Calculations with PBEsol in VASP give the defect formation energy and density of states near the Fermi level of the 15 point defects in crystals that contain silver shown in the table.

| crystal | crystal structure | defect | defect formation energy (eV) | DOS within 0.4 eV of the Fermi level (states/eV per atom) |
|---|---|---|---|---|
| Cu3Ag | Cu3Au type | H interstitial, cell of 33 atoms | 0.047 | 0.29 |
| Ti2Ag | I4/mmm | N interstitial, +2% biaxial strain in the (001) plane, cell of 28 atoms | -2.745 | 0.71 |
| SrAg2 | Imma | Ag vacancy, cell of 23 atoms | 0.375 | 0.41 |
| AlAg | WC type | Ag vacancy, cell of 35 atoms | 0.328 | 0.24 |
| LiGaAg2 | Heusler | Ag-on-Li antisite, cell of 32 atoms | 0.954 | 0.29 |
| Ag3As | P6_3cm | As vacancy, cell of 23 atoms | 0.886 | 0.26 |
| Ag3O4 | P2_1/c | Ag vacancy (site 2 of 2), cell of 27 atoms | 2.251 | 0.33 |
| Ta2AgSb3 | P-4m2 | Sb vacancy (8-fold site), cell of 23 atoms | 3.006 | 0.66 |
| AgAu2 | Immm | Au vacancy, cell of 26 atoms | 0.669 | 0.24 |
| SrAg2Ge2 | I4/mmm | Ag-on-Sr antisite, cell of 25 atoms | 3.590 | 0.35 |
| BaAg4Sb2 | R-3m | Ag vacancy (7-fold site), cell of 27 atoms | 0.444 | 0.21 |
| Al2CoAg | P4/mmm | Al vacancy, cell of 31 atoms | 1.926 | 0.42 |
| Na3In2Ag | Fd-3m | In interstitial, cell of 25 atoms | 0.656 | 0.34 |
| AlCu2Ag2 | I4mm | Al-on-Cu antisite (13-fold site), cell of 25 atoms | -0.733 | 0.26 |
| Ag2AuSn | P4/mmm | Sn-on-Au antisite, cell of 32 atoms | 0.560 | 0.31 |

The highest density of states near the Fermi level in the table belongs to the N interstitial in Ti2Ag, with 0.71 states/eV per atom. The lowest belongs to the Ag vacancy in BaAg4Sb2, with 0.21 states/eV per atom. The density of states near the Fermi level and the defect formation energy show no clear relation in this table. Only neutral defects are considered, and the reference for exchanged atoms is the pure elements.